Below are 6 crystals that contain boron with their mean nearest-neighbour distance, maximum atomic spin moment and density. All values were calculated with PBEsol in Quantum ESPRESSO.

```
crystal,mean nearest-neighbour distance (Å),max. spin moment of an atom (μB),density (g/cm³)
MnFe7B4 (Cmm2),2.1146,1.81,7.8
Co2B (I4/mcm),2.1008,1.05,8.5
VMnAl2B2 (Amm2),2.0426,0.78,4.9
Fe5CoNi2B8 (Pm),1.9474,1.01,7.3
MnCrB7C (Pm),1.7614,0.46,4.6
VMnB2O6 (R-3),1.5111,3.77,4.1
```

If you compare two crystals, the one with the higher density usually has the larger mean nearest-neighbour distance as well. Co2B has a higher density than MnFe7B4 (8.5 g/cm³ against 7.8 g/cm³), but its mean nearest-neighbour distance, 2.1008 Å, is smaller than that of MnFe7B4, 2.1146 Å.